The table below lists the volume per atom, density, minimum direct gap and formation energy of 15 crystals that contain barium, all of which I calculated with PBEsol in VASP.

| crystal | structure | volume per atom (Å³) | density (g/cm³) | minimum direct gap (eV) | formation energy (eV/atom) |
|---|---|---|---|---|---|
| Ba4Zr2HfSnO12 | P4/mmm | 14.47 | 7.006 | 3.3 | -3.1605 |
| Ba3SnS4 | Pm-3m | 30.36 | 4.506 | 1.0 | -1.6425 |
| Ba2SiO4 | Pnma | 15.62 | 5.569 | 4.8 | -3.0652 |
| BaNi2Sb2O8 | R-3 | 13.95 | 5.734 | 0.3 | -1.3729 |
| BaAlBO3F2 | P-62c | 11.92 | 4.546 | 6.4 | -3.2496 |
| BaGe6N8 | Imm2 | 13.78 | 5.503 | 3.2 | -0.3795 |
| BaMgF4 | R-3m | 14.75 | 4.459 | 5.7 | -3.4992 |
| Ba2BeO3 | Cmce | 15.21 | 6.036 | 2.9 | -2.7171 |
| BaMgHfTiO6 | Pmmm | 12.77 | 6.291 | 2.3 | -2.9907 |
| BaZnSO | Cmcm | 18.89 | 5.511 | 2.4 | -1.8791 |
| Ba3B2As4 | P2_12_12_1 | 30.61 | 4.420 | 1.4 | -0.5319 |
| BaAlGaCl2O3 | P-62c | 16.44 | 4.455 | 3.2 | -2.3383 |
| KBaF3 | cubic perovskite | 19.86 | 3.903 | 4.4 | -2.9166 |
| Ba2SO | R-3m | 25.62 | 5.229 | 2.0 | -2.3175 |
| Ba4PtO6 | R-3c | 17.34 | 7.316 | 1.8 | -2.2013 |

Crystals with a higher formation energy mostly have a smaller minimum direct gap, though this is a tendency and not a strict rule. An example that breaks the pattern is BaGe6N8 compared with Ba4PtO6. Its formation energy (-0.3795 eV/atom) is higher than that of Ba4PtO6 (-2.2013 eV/atom), and still its minimum direct gap (3.2 eV) is larger than the 1.8 eV of Ba4PtO6.

At the top of the range for minimum direct gap is BaAlBO3F2 with 6.4 eV, and at the bottom is BaNi2Sb2O8 with 0.3 eV. For the 3 crystals that contain fluorine, I got a mean minimum direct gap of 5.5 eV, compared with 2.4 eV for all other crystals in the table.